# Surface energy and mean nearest-neighbour distance of films that contain copper, calculated values

The table lists 8 films that contain copper. For each, the surface energy and mean nearest-neighbour distance come from MACE-MPA-0 calculations run in MACE 0.3.16.

| crystal | crystal structure | film | surface energy (J/m²) | mean nearest-neighbour distance (Å) |
|---|---|---|---|---|
| CuIr(11-20) | WC type | 5.3 Å | 2.1 | 2.54 |
| TaCu(11-20) | R-3m | 6.9 Å | 1.9 | 2.64 |
| CoCu3(001) | Cmcm | 5.3 Å | 1.6 | 2.45 |
| CuRh2(101) | I4/mcm | 7.3 Å | 1.2 | 2.54 |
| Al2Cu(110) | antifluorite | 12.3 Å | 1.1 | 2.49 |
| La2CuO4(100) | I4/mmm | 10.0 Å | 0.9 | 2.17 |
| NbCu(11-20) | NiAs type | 8.0 Å | 0.7 | 2.38 |
| CoCuO4(100) | Cmmm | 12.1 Å | 0.6 | 1.84 |

Crystals with a higher surface energy mostly have a larger mean nearest-neighbour distance as well, though not without exceptions. CuIr(11-20) and TaCu(11-20) go against this. The surface energy of CuIr(11-20) is higher (2.1 J/m² against 1.9 J/m²), but its mean nearest-neighbour distance is smaller (2.54 Å against 2.64 Å). The mean nearest-neighbour distance ranges from 1.84 Å for CoCuO4(100) to 2.64 Å for TaCu(11-20).